Below are 11 crystals of three elements with their minimum optical phonon frequency and band gap. The values come from calculations with r2SCAN+D3(BJ), run in GPAW 26.7.0. The mean atomic mass comes from the formula, not from the calculations.

| crystal | structure | min. optical phonon at Γ (cm⁻¹) | band gap (eV) | mean atomic mass (u) |
|---|---|---|---|---|
| ZnBeS2 | P3m1 | 113.9 | 3.59 | 34.63 |
| BaNa2S2 | P-3m1 | 108.6 | 3.51 | 49.49 |
| Ga2CS | R3m | 104.1 | 1.18 | 45.88 |
| LiAlS2 | P3m1 | 90.1 | 2.16 | 24.51 |
| K2BaS2 | P-3m1 | 86.6 | 3.22 | 55.93 |
| Bi2TeS2 | R-3m | 44.5 | 1.37 | 121.94 |
| WMoS4 | P-6m2 | 29.5 | 0.96 | 68.01 |
| WSeS | P6_3mc | 24.7 | 1.04 | 98.29 |
| Al2SeS | P-3m1 | 23.4 | 1.58 | 41.25 |
| HfSnSe4 | P-3m1 | 20.3 | 0.75 | 102.18 |
| ZrPt3S8 | P-3m1 | −106.8 | 0.98 | 77.75 |

The minimum optical phonon frequency ranges from −106.8 cm⁻¹ for ZrPt3S8 to 113.9 cm⁻¹ for ZnBeS2. Crystals with a higher minimum optical phonon frequency mostly have a larger band gap. The tendency does not hold for Ga2CS and K2BaS2. The minimum optical phonon frequency of Ga2CS is higher (104.1 cm⁻¹, against 86.6 cm⁻¹ for K2BaS2). Its band gap is smaller (1.18 eV, against 3.22 eV). A further exception is WMoS4 compared with Al2SeS. The minimum optical phonon frequency of WMoS4 is higher, 29.5 cm⁻¹ compared with 23.4 cm⁻¹. Yet its band gap, 0.96 eV, is smaller than the 1.58 eV of Al2SeS. If a phonon frequency in the table is negative, read it as imaginary. This means the structure is not stable in this form.